# Computed maximum shift of a host atom and outward shift of the neighbours for arsenic vacancies

Here I report calculated maximum shift of a host atom and outward shift of the neighbours for 17 arsenic vacancies. All values come from SevenNet-l3i5 calculations carried out in SevenNet 0.13.0.

| crystal | crystal structure | defect | max. shift of a host atom (Å) | mean outward shift of neighbours (Å) |
|---|---|---|---|---|
| Al2Ga3In2As7 | Cm | As vacancy (next to 2 Ga and 2 In), cell of 27 atoms | 0.7 | −0.288 |
| Ga6As5P | P3m1 | As vacancy (site 2 of 5), cell of 35 atoms | 0.1 | −0.037 |
| Al2Ga2SbAs3 | Amm2 | As vacancy (site 2 of 2), cell of 47 atoms | 0.6 | −0.181 |
| GaAs | zinc blende | As vacancy, cell of 31 atoms | 0.0 | −0.032 |
| AlAs | NiAs type | As vacancy, cell of 71 atoms | 0.2 | 0.205 |
| TaNb5As6 | P-6m2 | As vacancy (site 3 of 3), cell of 35 atoms | 0.1 | −0.021 |
| Al2GaSbAs2 | P3m1 | As vacancy (next to 1 Al and 3 Ga), cell of 23 atoms | 1.5 | −0.490 |
| GaInBiAs | R3m | As vacancy, cell of 27 atoms | 1.3 | −0.489 |
| In3Sb2As | I-4m2 | As vacancy, cell of 29 atoms | 0.2 | −0.098 |
| Cd3As2 | P4_2/nmc | As vacancy (site 1 of 3), cell of 39 atoms | 0.6 | −0.297 |
| Al5As3P2 | Cm | As vacancy (site 1 of 3), cell of 29 atoms | 0.4 | −0.340 |
| Ga2AsN | R3m | As vacancy, cell of 27 atoms | 0.5 | −0.294 |
| AlIn6As7 | I-4m2 | As vacancy (site 2 of 4), cell of 27 atoms | 1.1 | −0.294 |
| AlGa3Sb3As | R3m | As vacancy, cell of 31 atoms | 1.8 | −0.521 |
| Al3InAs3P | Amm2 | As vacancy (next to 3 Al and 1 In), cell of 31 atoms | 1.0 | −0.302 |
| Nb2AsP | Imm2 | As vacancy, −0.75% biaxial strain in the (001) plane, cell of 35 atoms | 0.1 | −0.007 |
| Sc2Ta2GaAs | F222 | As vacancy, cell of 35 atoms | 0.1 | −0.035 |

A larger maximum shift of a host atom mostly goes along with a smaller outward shift of the neighbours in this set. An exception: the As vacancy in Al2Ga3In2As7 has a larger maximum shift of a host atom than the As vacancy in Al5As3P2 (0.7 Å against 0.4 Å), yet its outward shift of the neighbours of −0.288 Å is larger than the −0.340 Å of the As vacancy in Al5As3P2. The As vacancy in AlAs shows the largest outward shift of the neighbours in the table, 0.205 Å, while the As vacancy in AlGa3Sb3As shows the smallest, −0.521 Å.